Density of states near the Fermi level, formation energy and mean nearest-neighbour distance for a set of crystals of three elements

The table lists the density of states near the Fermi level, formation energy and mean nearest-neighbour distance of 13 crystals of three elements, calculated with PBE in GPAW.

| crystal | DOS within 0.2 eV of the Fermi level (states/eV per atom) | formation energy (eV/atom) | mean nearest-neighbour distance (Å) |
|---|---|---|---|
| In2SbAs (C222) | 0.42 | 0.02 | 2.91 |
| HfAlC2 (P-6m2) | 0.65 | -0.01 | 2.16 |
| Al3WN2 (Imm2) | 0.46 | -0.14 | 2.00 |
| LiAlAg2 (P4/mmm) | 0.25 | -0.19 | 2.75 |
| Mn2AlW (Heusler) | 0.73 | -0.22 | 2.56 |
| ScAl2Sb3 (P-6m2) | 0.47 | -0.22 | 2.87 |
| Ti2AlCu (Pmmm) | 1.01 | -0.23 | 2.66 |
| AlAuSe2 (P3m1) | 0.19 | -0.33 | 2.48 |
| LuGa5Co (P4/mmm) | 0.30 | -0.43 | 2.61 |
| LiGa2Ir (Heusler) | 0.41 | -0.48 | 2.64 |
| Pd2Pt4Si3 (Amm2) | 0.23 | -0.62 | 2.46 |
| Lu2AgGe2 (P4/mbm) | 0.45 | -0.64 | 2.72 |
| WGeO4 (P4/mmm) | 0.54 | -1.40 | 2.11 |

Of the crystals in the table, In2SbAs has the highest formation energy (0.02 eV/atom) and WGeO4 the lowest formation energy (-1.40 eV/atom). In this set of crystals, the density of states near the Fermi level does not follow the formation energy in any clear way.